# Bulk modulus, Debye temperature and shear modulus in crystals of space group R3 that contain oxygen

Listed here are 9 crystals of space group R3 that contain oxygen with their bulk modulus, Debye temperature and shear modulus, as calculated with PET-OMat-S in UPET.

| crystal | bulk modulus (GPa) | elastic Debye temperature (K) | shear modulus (GPa) |
|---|---|---|---|
| AlFe3O6 | 196.8 | 684.8 | 95 |
| Ti2FeNiO6 | 164.9 | 548.9 | 62 |
| Al2RuBiO6 | 164.2 | 486.9 | 75 |
| ZrMn2SnO6 | 159.0 | 512.8 | 71 |
| Sc2TiBiO6 | 130.6 | 401.8 | 45 |
| VZn2BO6 | 128.3 | 498.0 | 49 |
| TiAlBi2O6 | 109.4 | 335.3 | 43 |
| ScGaBi2O6 | 101.5 | 331.1 | 44 |
| InFeBi2O6 | 99.3 | 305.2 | 40 |

- I see a general tendency for the Debye temperature to be higher in crystals whose bulk modulus is higher.
- The tendency does not hold for Al2RuBiO6 and ZrMn2SnO6: with 164.2 GPa the bulk modulus of Al2RuBiO6 is higher than the 159.0 GPa of ZrMn2SnO6, while the Debye temperature of Al2RuBiO6, 486.9 K, is lower than that of ZrMn2SnO6, 512.8 K.
- I compared the 5 crystals that contain bismuth with the remainder. Their mean bulk modulus is 121.0 GPa, that of the others 162.2 GPa.

I cannot tell from these calculations whether every one of these crystals can be made. Some are known only on paper.